# Results for point defects in crystals that contain hafnium: gap between filled and empty levels and maximum atomic spin moment

The table lists the gap between filled and empty levels and maximum atomic spin moment of 8 point defects in crystals that contain hafnium, calculated with PBEsol in Quantum ESPRESSO 7.5. Prior to these calculations, the structures had been relaxed with PBE.

| crystal | crystal structure | defect | gap between filled and empty levels (eV) | max. spin moment of an atom (μB) |
|---|---|---|---|---|
| HfO2 | I4_1/amd | Sc-doped, cell of 30 atoms | 0.0 | 0.08 |
| Hf3GeO8 | C2 | Hf vacancy (site 1 of 2), cell of 23 atoms | 0.1 | 0.29 |
| ZrHf3O8 | Pmm2 | Ta-doped, cell of 24 atoms | 0.0 | 0.34 |
| HfSiC2 | R3m | Hf vacancy, cell of 27 atoms | 0.0 | 0.40 |
| ZrHf2N4 | Pm | F interstitial, cell of 29 atoms | 0.2 | 0.42 |
| KLiHfN2 | P-4m2 | Hf vacancy, cell of 29 atoms | 0.0 | 0.43 |
| ZrHfO4 | P-4m2 | N-doped, cell of 24 atoms | 0.3 | 0.50 |
| HfSiO4 | I4_1/amd | 25% Nb | 0.7 | 0.53 |

Crystals with a larger maximum atomic spin moment tend to have a larger gap between filled and empty levels as well, though not without exceptions. One departure from this is found for the Hf vacancy in KLiHfN2 compared with the Hf vacancy in Hf3GeO8. The maximum atomic spin moment is larger for the Hf vacancy in KLiHfN2 (0.43 μB against 0.29 μB), but the gap between filled and empty levels is smaller (0.0 eV against 0.1 eV).